For 8 crystals that contain calcium, the band gaps are given in the following table. The values were obtained from calculations with AM05 in SIESTA 5.4.2. A different method, r2SCAN, had been used to relax the crystal structures before these calculations were made. The mean atomic mass in the table is not a result of the calculations. It follows directly from the formula. A band gap from AM05 is usually smaller than the measured band gap of the same crystal.

| crystal | band gap (eV) | mean atomic mass (u) |
|---|---|---|
| Ba3CaTa2O9 (P6_3/mmc) | 3.56 | 63.9 |
| Ca3SeS2 (P-3m1) | 2.14 | 43.9 |
| Ba2SrCaLi4Bi4 (C2/m) | 0.29 | 105.5 |
| Ca2LaRuO6 (R-3) | 0.24 | 41.6 |
| Ca3SnO (Pm-3m) | 0.00 | 51.0 |
| Ca3SiO (Imma) | 0.00 | 32.9 |
| CaPd2As2 (I4/mmm) | 0.00 | 80.6 |
| Ba2SrCaAg4Bi4 (C2/m) | 0.00 | 139.1 |

No clear relation between band gap and mean atomic mass can be seen in this table.